Calculated change in volume per atom and maximum gap near the Fermi level of point defects in crystals that contain tungsten

Calculations with HISS, run in the unnamed code, supplied the change in volume per atom and maximum gap near the Fermi level of the 6 point defects in crystals that contain tungsten collected in the table below.

```
crystal  crystal structure                      defect  change in volume (%)  max. gap near the Fermi level (eV)
SrWO4               I4_1/a  Lu-doped, cell of 24 atoms                 -6.38                                4.01
CaWO4               I4_1/a  Mg-doped, cell of 24 atoms                 -4.25                                6.41
ZnWO4                 P2/c  Mo-doped, cell of 24 atoms                 -0.10                                4.98
MgWO4                 P2/c                    12.5% Cu                  0.04                                4.56
WSi2                P6_222                    5.56% Sn                  2.57                                0.41
BaWO4               I4_1/a   S-doped, cell of 24 atoms                  4.96                                5.32
```

Of all the crystals listed, Mg-doped CaWO4 has the largest maximum gap near the Fermi level, namely 6.41 eV, and WSi2 with 5.56% Sn the smallest, namely 0.41 eV. No consistent relation between the change in volume per atom and the maximum gap near the Fermi level emerges from these values.